**Crystals of space group P4/mmm, with calculated Fermi velocity and density of states near the Fermi level**

VASP was used to calculate the Fermi velocity and density of states near the Fermi level of 10 crystals of space group P4/mmm with PBEsol, and the results were entered in the table.

```
crystal,mean Fermi velocity (×10⁵ m/s),DOS within 0.2 eV of the Fermi level (states/eV per atom)
Ga2PN,5.723,0.392
Ca2CoAg,2.591,0.987
ZnSnSe2,8.371,0.224
Hf2CoCu,3.926,0.822
CrCo,4.013,0.800
TiCu2W,3.351,1.027
LuGa2Pt,7.367,0.477
Mn2NiPd,4.346,0.597
ScNbC2,4.681,0.173
HfVCN,4.455,0.613
```

The Fermi velocity ranged from 2.591 ×10⁵ m/s for Ca2CoAg to 8.371 ×10⁵ m/s for ZnSnSe2. The crystals with the higher density of states near the Fermi level generally had the lower Fermi velocity. An exception was LuGa2Pt: its density of states near the Fermi level of 0.477 states/eV per atom was higher than the 0.173 states/eV per atom of ScNbC2, yet its Fermi velocity, 7.367 ×10⁵ m/s, was higher than that of ScNbC2, 4.681 ×10⁵ m/s. For the 3 crystals that contain cobalt, the mean Fermi velocity came to 3.510 ×10⁵ m/s. The remaining crystals averaged 5.471 ×10⁵ m/s.